We report the net spin moment per atom, volume per atom and formation energy of 9 crystals that contain manganese, calculated at the PBE level with VASP. Unlike the other columns, the mean atomic mass follows from the composition.

```
crystal	structure	net moment per atom (μB)	volume per atom (Å³)	formation energy (eV/atom)	mean atomic mass (u)
Mn3AlPt12	P-6m2	0.73	15.10	-0.39	158
HfTaMn4	P6_3/mmc	0.00	13.50	-0.21	97
MgMn3Ni8Sn4	Pm-3m	0.75	14.09	-0.20	71
Mn2Co6As2P	Pmmn	0.95	11.98	-0.20	59
Sc11Mn3Os	Fm-3m	0.34	20.48	-0.06	57
MnFe2Co	Pmmm	2.02	11.38	0.02	56
Mn5Ga3B	P6_3/mcm	1.30	12.42	-0.12	55
Nb2MnC2	P4/mbm	0.30	11.05	-0.09	53
NbMnBC	Pnma	0.00	9.50	-0.17	43
```

As a general tendency, the volume per atom is larger in crystals whose mean atomic mass is higher. The trend does not hold for HfTaMn4 and Sc11Mn3Os. Although HfTaMn4 has the higher mean atomic mass (97 u versus 57 u), its volume per atom of 13.50 Å³ is smaller than the 20.48 Å³ of Sc11Mn3Os. The volume per atom ranges from 9.50 Å³ for NbMnBC to 20.48 Å³ for Sc11Mn3Os. The mean atomic mass hardly separates Sc11Mn3Os (57 u) from MnFe2Co (56 u), whereas the volume per atom does (20.48 Å³ versus 11.38 Å³).